## Sheets that contain tungsten, computed band gap and electron affinity

This table holds calculated band gap and electron affinity for 8 sheets that contain tungsten. The calculations used PBE0@PBE as implemented in GPAW. Structures: relaxed with PBE+D3(BJ) before these calculations.

| crystal | form | band gap (eV) | electron affinity (eV) |
|---|---|---|---|
| WMoTe4 | single layer | 2.315 | 2.9 |
| WMoS4 | 2 layers | 2.444 | 3.5 |
| W2Se3S | 2 layers | 2.329 | 3.0 |
| WS2 | single layer | 3.111 | 3.2 |
| W2SeS3 | 2 layers | 2.539 | 3.5 |
| WMoSe4 | 3 layers | 2.139 | 3.3 |
| WSe2 | 3 layers | 2.171 | 3.2 |
| WSeS | single layer | 3.002 | 2.9 |

Across these crystals, the electron affinity does not follow the band gap in any clear way.